The table below lists the minimum optical phonon frequency, mean nearest-neighbour distance and maximum zone-centre phonon frequency without LO shift of 9 crystals that contain phosphorus. All values were calculated with PBEsol in the unnamed code.

| crystal | structure | min. optical phonon at Γ (cm⁻¹) | mean nearest-neighbour distance (Å) | max. phonon at Γ, no LO shift (cm⁻¹) |
|---|---|---|---|---|
| MgP2O6 | C2/m | -245.54 | 1.59 | 1260.5 |
| W3P2C | R32 | 125.39 | 2.34 | 495.1 |
| In2AsP | R3m | 36.28 | 2.58 | 318.5 |
| Al2GaInBP5 | R3m | 48.21 | 2.27 | 705.2 |
| GaIn3Sb2P2 | Cmm2 | 45.49 | 2.54 | 294.7 |
| NaMgP | P6_3mc | 60.88 | 2.64 | 364.2 |
| BaPIO2 | Cmcm | -204.52 | 2.32 | 678.5 |
| Ga2In2As3P | Pm | 40.26 | 2.47 | 316.5 |
| BeSnP2 | I-42d | 97.71 | 2.26 | 593.4 |

If we compare minimum optical phonon frequency and maximum zone-centre phonon frequency without LO shift, no consistent pattern emerges in this set. The minimum optical phonon frequency ranges from -245.54 cm⁻¹ for MgP2O6 to 125.39 cm⁻¹ for W3P2C.

The table lists phonon frequencies, and by convention an imaginary frequency is written as a negative number. When one appears, we conclude that the structure, in this form, is not stable.